## Calculated lattice parameter c, density and bulk modulus of crystals of space group P2 that contain nickel

The table lists the lattice parameter c, density and bulk modulus of 7 crystals of space group P2 that contain nickel, as calculated with MACE-MPA-0 in MACE 0.3.16.

| crystal | c (Å) | density (g/cm³) | bulk modulus (GPa) |
|---|---|---|---|
| Co4NiCu3 | 4.3726 | 8.902 | 177 |
| Co2NiCu3Ir2 | 4.5448 | 12.583 | 196 |
| NiCu3Ir4 | 4.6149 | 15.975 | 241 |
| HfTa2NiO8 | 5.1296 | 8.521 | 171 |
| Mg6CoNi2 | 5.1749 | 3.433 | 61 |
| ZrHfCo3NiSi4 | 5.5062 | 7.558 | 181 |
| ZrHfCoNi3Si4 | 5.5460 | 7.507 | 166 |

In general, the density is higher where the bulk modulus is higher. An exception is found for ZrHfCo3NiSi4 and Co4NiCu3: the bulk modulus of ZrHfCo3NiSi4 is higher (181 GPa against 177 GPa), yet its density is lower (7.558 g/cm³ against 8.902 g/cm³).